For 13 crystals of space group Fm-3m, the maximum atomic spin moment and Poisson's ratio were calculated with r2SCAN using VASP, and the results are given below.

```
crystal,max. spin moment of an atom (μB),Poisson's ratio
Ba2MnTeO6,4.5,0.275
Ba2MnMoO6,4.5,0.286
Sr2FeRuO6,4.0,0.270
MnNi6Sn,3.7,0.296
Ba2CoWO6,2.7,0.364
ZrVF6,2.7,0.321
Sr2YFeO6,2.6,0.301
K2ReI6,2.5,0.302
K2ReBr6,2.5,0.281
Ba2GaOsO6,2.0,0.276
Ba2AlOsO6,2.0,0.263
Ba2WMoO6,1.9,0.278
Ni7Cu,0.7,0.302
```

In this table, the Poisson's ratio and the maximum atomic spin moment show no clear relation. Sr2YFeO6 and Ni7Cu have nearly the same Poisson's ratio (0.301 and 0.302) but clearly different maximum atomic spin moments (2.6 μB and 0.7 μB). The Poisson's ratio of Ba2CoWO6, 0.364, is the highest value in the table, and that of Ba2AlOsO6, 0.263, is the lowest.